### Density and volume per atom of crystals that contain copper

Below are density and volume per atom of 14 crystals that contain copper. None of the values is measured. They were computed in GPAW 26.7.0 with LDA. Unlike the other columns, the mean atomic mass is taken from the formula.

```
crystal	mean atomic mass (u)	density (g/cm³)	volume per atom (Å³)
Be3Cu (C2/m)	22.65	4.5	8.41
CuBiH4 (Cmmm)	46.09	7.2	10.65
NiCu9Pt2 (P4/mmm)	85.06	12.2	11.58
Al2CuRu (P4/mmm)	54.64	7.1	12.75
CuW (Cmme)	123.69	15.3	13.42
YCu5 (P6/mmm)	67.77	8.1	13.82
Cu3Sb (Fm-3m)	78.10	9.3	13.94
CuAuO (Cmme)	92.17	10.6	14.49
Al4CuRh (I422)	45.73	5.2	14.57
ZnCu2GeS4 (I-42m)	49.17	4.6	17.67
LaGa3Cu (I-4m2)	82.33	7.5	18.12
LuCuS2 (P3m1)	75.66	6.9	18.13
CdCu2SnS4 (I-42m)	60.81	5.0	20.06
AlCuSe2 (P6_3/mmc)	62.12	4.9	21.08
```

- For density, CuW leads with 15.3 g/cm³. Be3Cu comes last with 4.5 g/cm³.
- The mean atomic mass and the density tend to rise together. Crystals with a higher mean atomic mass mostly have a higher density.
- Compare AlCuSe2 with CuBiH4. The mean atomic mass of AlCuSe2 is higher, at 62.12 u against 46.09 u. The density of AlCuSe2 is lower, at 4.9 g/cm³ against 7.2 g/cm³. This breaks the trend.
- AlCuSe2 has the heavier atoms. Yet CuBiH4 is the denser crystal. The atoms of AlCuSe2 occupy 21.08 Å³ each, against 10.65 Å³. Density is mass over volume per atom. The extra volume outweighs the extra mass.
- The 3 crystals that contain sulfur have a mean density of 5.5 g/cm³. The others average 8.4 g/cm³.